## Computed formation energy, mean nearest-neighbour distance, density and band gap across crystals that contain scandium

Calculations with r2SCAN in the unnamed code provided the formation energy, mean nearest-neighbour distance, density and band gap of 18 crystals that contain scandium, which are summarized in the table below.

```
crystal,structure,formation energy (eV/atom),mean nearest-neighbour distance (Å),density (g/cm³),band gap (eV)
Sc2O3,Pnma,-3.7213,2.09,4.436,2.89
YScSi2O7,C2/m,-3.4805,1.72,3.746,5.18
ScNbO4,Cmmm,-3.3095,2.00,4.707,2.58
K2LaScNb4O12,I4/mmm,-2.8411,2.16,5.333,0.00
Sc3Ta2N3O4,I-4m2,-2.2034,2.03,6.752,0.00
Y3Sc2AlN6,C2/m,-1.7856,2.23,5.126,0.69
Y4ScAs5,I4/m,-1.7780,2.84,5.386,0.00
Sc3S2,R-3m,-1.7242,2.59,3.373,0.00
ScAlN2,Cm,-1.7052,2.08,4.191,1.21
Sc3InN4,C2/c,-1.6026,2.23,5.427,1.45
Sc3Sb2S,P-3m1,-1.4226,2.80,5.010,0.00
Y2Sc3In3N8,Cmm2,-1.2381,2.27,6.277,1.79
ScGeBiTe2S2,Imm2,-0.6528,2.59,5.394,0.00
ScZnSi,P-6m2,-0.5525,2.56,4.683,0.00
LuSc7Te,P-6,-0.3218,3.06,4.580,0.00
Sc2Ge2B,I4/mmm,-0.1793,2.23,4.243,0.00
ScNb3Re2,Imm2,-0.1774,2.79,10.678,0.00
ScCd2Ru,Heusler,-0.0206,2.87,8.462,0.00
```

Among these crystals, LuSc7Te has the largest mean nearest-neighbour distance (3.06 Å), while YScSi2O7 has the smallest (1.72 Å). When the crystals are compared pairwise, the one with the higher formation energy mostly has the larger mean nearest-neighbour distance too. Against this trend, Sc2Ge2B has a higher formation energy than Y4ScAs5 (−0.1793 eV/atom versus −1.7780 eV/atom), and still the mean nearest-neighbour distance of Sc2Ge2B is smaller: 2.23 Å against 2.84 Å. The formation energy is almost equal for Y3Sc2AlN6 (−1.7856 eV/atom) and Y4ScAs5 (−1.7780 eV/atom), whereas the mean nearest-neighbour distance is 2.23 Å for the former and 2.84 Å for the latter.